The mean nearest-neighbour distance and density of crystals of three elements, as calculated

Here are 15 crystals of three elements with their mean nearest-neighbour distance and density, calculated with PET-OMAD-S using UPET 0.3.1. As for the mean atomic mass, that is taken from the formula rather than calculated.

```
crystal    structure  mean atomic mass (u)  mean nearest-neighbour distance (Å)  density (g/cm³)
ZnCdTe2       P4/mmm                   108                                2.924             7.19
In2GeTe4       I-4m2                   116                                2.873             6.54
HfTaMo2       P4/mmm                   138                                2.784            13.46
Rb2SbCl6       Fm-3m                    56                                2.753             3.24
TaVRe           Imma                   139                                2.661            15.09
GaAl3As4       P-3m1                    56                                2.623             5.10
Al2AsP        P4/mmm                    40                                2.571             3.90
Ca4As2O       I4/mmm                    47                                2.548             3.50
Mg3Se2S         P3m1                    44                                2.505             2.92
Ti3Ta3Si4       Amm2                    80                                2.495             8.80
VPbS2       P6_3/mmc                    81                                2.482             6.89
Al6As5P         P3m1                    47                                2.434             3.50
CuHg3S4         Pmm2                    99                                2.389             7.25
Ti4CN          I-4m2                    36                                2.053             4.73
Si6GeC7          R3m                    23                                1.893             3.65
```

The highest density belongs to TaVRe (15.09 g/cm³), while Mg3Se2S has the lowest (2.92 g/cm³). On the whole, the mean atomic mass rises with the density in this table. Ti4CN doesn't follow this. Its density is higher than that of Rb2SbCl6 (4.73 g/cm³ against 3.24 g/cm³), yet its mean atomic mass, 36 u, is lower than the 56 u of Rb2SbCl6. Although its atoms are heavier, Rb2SbCl6 comes out less dense than Ti4CN. Its volume per atom is 28.759 Å³, compared with 12.737 Å³ for Ti4CN, and that larger volume outweighs the extra mass. Averaged over the 3 crystals that contain tantalum, the density comes to 12.45 g/cm³. For the rest it is 4.87 g/cm³.